This page gives calculated net spin moment per atom and density for 10 crystals of space group P4/mmm. The calculations were done in VASP at the PBE level.

```
crystal    net moment per atom (μB)  density (g/cm³)
Al2CoRh                        0.06            7.112
Ba2MoPbO6                      0.05            7.088
CeGa6Pd                        0.08            7.212
CoCuO2                         0.00            6.643
Co2Ir2C                        0.86           14.330
Fe3Ni2Pt                       1.63           10.804
Y2NiSiO6                       0.06            5.783
TiMnHg2O6                      0.30            8.647
TiW                            0.18           11.732
Fe3Co2Pd                       2.02            8.831
```

On the whole, the density and the net spin moment per atom go up together: a higher density tends to come with a larger net spin moment per atom. Co2Ir2C and Fe3Co2Pd go the other way. Although the density of Co2Ir2C (14.330 g/cm³) is higher than that of Fe3Co2Pd (8.831 g/cm³), the net spin moment per atom of Co2Ir2C (0.86 μB) is smaller than that of Fe3Co2Pd (2.02 μB). Looking at the 4 crystals that contain oxygen, their density averages 7.040 g/cm³. The other crystals average 10.003 g/cm³. In terms of density, Y2NiSiO6 sits at the low end with 5.783 g/cm³ and Co2Ir2C at the high end with 14.330 g/cm³.